We report the formation energy and density of states near the Fermi level of 11 crystals of space group P-6m2 that contain magnesium, calculated at the r2SCAN level with VASP. The formula alone determines the mean atomic mass listed in the table.

```
crystal,formation energy (eV/atom),DOS within 0.2 eV of the Fermi level (states/eV per atom),mean atomic mass (u)
Mg2Cd3Ag3,-0.121,0.30,88.68
Mg2Bi,0.030,0.48,85.86
MgTaInC,-0.193,0.48,83.02
MgHfInC,-0.425,0.27,82.41
MgZnGeSb2,0.002,0.35,81.17
MgZrInC,-0.404,0.30,60.59
MgTiInC,-0.385,0.29,49.75
MgScInC,-0.276,0.50,49.02
Mg2Cu2AsP,-0.400,0.08,46.93
MgSiN2,0.385,0.55,20.10
Li7Mg,-0.014,0.46,9.11
```

In general, formation energy and density of states near the Fermi level rise together in this set. This does not hold for MgZnGeSb2 and MgScInC: MgZnGeSb2 has the higher formation energy (0.002 eV/atom against -0.276 eV/atom), but its density of states near the Fermi level is lower (0.35 states/eV per atom against 0.50 states/eV per atom).